For 8 crystals of two elements, the Young's modulus, elastic constant C33 and density of states near the Fermi level were calculated with PBE+D3(BJ), using CP2K 2026.2, and are collected in the table that follows.

| crystal | structure | Young's modulus (GPa) | C33 (GPa) | DOS within 0.2 eV of the Fermi level (states/eV per atom) |
|---|---|---|---|---|
| Ag2Bi3 | P-3m1 | 26.1 | 75.7 | 0.427 |
| Sn2P | I4_1/amd | 76.5 | 110.3 | 0.367 |
| SrAu2 | P6/mmm | 55.2 | 54.0 | 0.317 |
| Li3Ag | P6_3/mmc | 40.5 | 65.6 | 0.343 |
| LaC2 | I4/mmm | 93.8 | 385.1 | 0.300 |
| AuSn | NiAs type | 61.0 | 157.3 | 0.323 |
| Ag2Hg | P6/mmm | 43.4 | 178.1 | 0.322 |
| Ge3C | P3m1 | 135.8 | 227.3 | 0.090 |

The highest density of states near the Fermi level in the table belongs to Ag2Bi3 (0.427 states/eV per atom), the lowest to Ge3C (0.090 states/eV per atom). A general tendency may be observed here: the higher the Young's modulus, the lower, as a rule, the density of states near the Fermi level. The tendency does not hold in every case. Compare Sn2P and Ag2Hg: the former has the higher Young's modulus (76.5 GPa against 43.4 GPa), but its density of states near the Fermi level is higher (0.367 states/eV per atom against 0.322 states/eV per atom).